The elastic constant C12, elastic constant C11, volume per atom and density of 18 crystals of space group R3m were obtained from PET-OMAD-S calculations run in UPET, and the results are tabulated here.

```
crystal      C12 (GPa)  C11 (GPa)  volume per atom (Å³)  density (g/cm³)
B5P3N2           110.8      364.0                 9.293             3.13
HfSi4GeN8        137.3      527.6                 9.423             5.99
TaNb2V2N5        172.5      447.7                 9.731             9.19
W2Si3C5          139.9      370.2                11.246             7.56
TiTaVC2           96.1      409.3                11.358             8.88
HfTiC             74.5      269.3                14.535             9.08
NbGaGeC           81.2      128.3                16.872             6.08
LaZnGaPt         104.1      133.1                20.741             9.39
Al4AsP3           52.3      141.4                21.041             2.72
Be2Pb2AsP3        38.3      111.6                21.194             5.88
Si7Sn             51.3      137.9                21.595             3.03
CdGeAsP           65.3       56.5                24.181             4.99
CdPb3Se3S         39.7       79.2                26.111             7.97
Mg3Cd4Se5S2       41.6       74.0                26.263             4.43
MgGeSbP           69.5       22.0                26.273             3.94
HgSnTeSe          43.6       74.5                26.392             8.27
Zn4CdTe5          31.6       77.2                29.201             5.75
CsGeBr3            7.5       27.6                33.526             4.41
```

The highest elastic constant C11 in the table, 527.6 GPa, was found for HfSi4GeN8. The lowest, 22.0 GPa, was found for MgGeSbP. Where the elastic constant C11 was higher, the volume per atom was usually smaller. Zn4CdTe5 and CdGeAsP went against this. With an elastic constant C11 of 77.2 GPa, Zn4CdTe5 exceeded CdGeAsP, at 56.5 GPa, yet the volume per atom of Zn4CdTe5 was 29.201 Å³ and thus larger than the 24.181 Å³ of CdGeAsP. A mean elastic constant C11 of 446.4 GPa was found for the 3 crystals that contain nitrogen, compared with 140.8 GPa for the remaining ones.